# A table of change in volume per atom and distance to the site's neighbours for point defects in crystals that contain cadmium

The values in the table are the change in volume per atom and distance to the site's neighbours of 10 point defects in crystals that contain cadmium, each calculated with r2SCAN in VASP.

```
crystal      crystal structure                      defect  change in volume (%)  mean distance to neighbours (Å)
CdHgS2                     R3m  Cu-doped, cell of 28 atoms                 -2.91                             2.30
Al2CdSnO6                P-3m1  Bi-doped, cell of 40 atoms                 -2.87                             2.33
Zn4CdSe5                   R3m   P-doped, cell of 30 atoms                 -0.99                             2.43
Cr2CdS4                 spinel                    12.5% Pt                  0.27                             2.45
Cd2SeS                    P3m1                      25% Ga                 -2.51                             2.49
Al2CdTe4              I4_1/amd  Ga-doped, cell of 28 atoms                 -0.84                             2.72
Cd3Hg3TeSe5               P3m1                    11.1% In                  0.82                             2.75
CdS                  rock salt                      25% Sb                  4.01                             2.77
Cd5HgTe3S3                P3m1                    11.1% Bi                  0.27                             2.84
ZnCdTeSe                   R3m  Sb-doped, cell of 28 atoms                  3.34                             2.98
```

Crystals with a larger distance to the site's neighbours mostly had a larger change in volume per atom as well. A counterexample came from Ga-doped Al2CdTe4 and Cr2CdS4 with 12.5% Pt: with 2.72 Å the distance to the site's neighbours of Ga-doped Al2CdTe4 was larger than the 2.45 Å of Cr2CdS4 with 12.5% Pt, but its change in volume per atom of -0.84 % was smaller than 0.27 %. Averaged over the 4 crystals that contain tellurium, the distance to the site's neighbours came to 2.82 Å. For the others it was 2.46 Å. The distance to the site's neighbours hardly separated Cd3Hg3TeSe5 with 11.1% In from CdS with 25% Sb (2.75 Å against 2.77 Å). The change in volume per atom did, at 0.82 % against 4.01 %. The largest distance to the site's neighbours belonged to Sb-doped ZnCdTeSe (2.98 Å), the smallest to Cu-doped CdHgS2 (2.30 Å).